This table collects band gap and maximum atomic spin moment for 10 crystals that contain oxygen, all obtained from HSE06 calculations in VASP 6.6.1. Structural relaxation was done separately, with PBEsol, prior to these calculations.

```
crystal,structure,band gap (eV),max. spin moment of an atom (μB)
Ba2TaRuO6,Fm-3m,0.0,0.80
Nd2PdO4,I4/mmm,0.0,2.82
CoCu3Pt4O8,R-3m,0.0,0.48
CaLa2MnO6,R-3,4.3,2.93
ZnNi2O4,spinel,0.0,1.16
Ba2CuWO6,Fm-3m,0.0,0.67
Ba2NbRuO6,P4/mmm,0.0,0.83
YCrO3,Pnma,4.1,2.85
MnO,R-3m,3.1,4.51
Pr2O3,P6/mmm,1.1,1.90
```

MnO has the largest maximum atomic spin moment in the table, 4.51 μB, and CoCu3Pt4O8 the smallest, 0.48 μB. Sorting by band gap shows a tendency: a larger band gap is usually paired with a larger maximum atomic spin moment. CaLa2MnO6 departs from the tendency relative to MnO: a larger band gap (4.3 eV against 3.1 eV) with a smaller maximum atomic spin moment (2.93 μB against 4.51 μB).